Calculated values: volume per atom, bulk modulus and density of crystals that contain tellurium

For 10 crystals that contain tellurium I calculated volume per atom, bulk modulus and density with PBE. The runs were done in the unnamed plane-wave code, and the results are in the table.

| crystal | structure | volume per atom (Å³) | bulk modulus (GPa) | density (g/cm³) |
|---|---|---|---|---|
| W2TeO9 | Cmmm | 15.134 | 164.6 | 5.845 |
| Al2TeC | R3m | 19.587 | 59.5 | 4.103 |
| LiInTeSe | P3m1 | 24.944 | 34.5 | 5.464 |
| Zn4Te2SeS | Cm | 25.443 | 51.2 | 5.121 |
| MgTe | rock salt | 26.668 | 46.2 | 4.729 |
| CdTe | NiAs type | 29.077 | 46.1 | 6.853 |
| Cd6Te3Se2S | Cm | 32.164 | 40.0 | 5.366 |
| MgTe | wurtzite | 34.485 | 33.9 | 3.657 |
| SnPb3Te4 | Pm-3m | 34.829 | 39.2 | 7.454 |
| CdTe | wurtzite | 36.269 | 35.0 | 5.494 |

Crystals with a larger volume per atom tend to have a lower bulk modulus, though not without exceptions. The tendency breaks for CdTe (NiAs type) and LiInTeSe. Although the volume per atom of CdTe (NiAs type) (29.077 Å³) is larger than that of LiInTeSe (24.944 Å³), the bulk modulus of CdTe (NiAs type) (46.1 GPa) is higher than that of LiInTeSe (34.5 GPa). CdTe (wurtzite) and MgTe (wurtzite) are another exception: CdTe (wurtzite) has the larger volume per atom (36.269 Å³ against 34.485 Å³), yet its bulk modulus is higher (35.0 GPa against 33.9 GPa). Bulk modulus ranges from 33.9 GPa for MgTe (wurtzite) to 164.6 GPa for W2TeO9.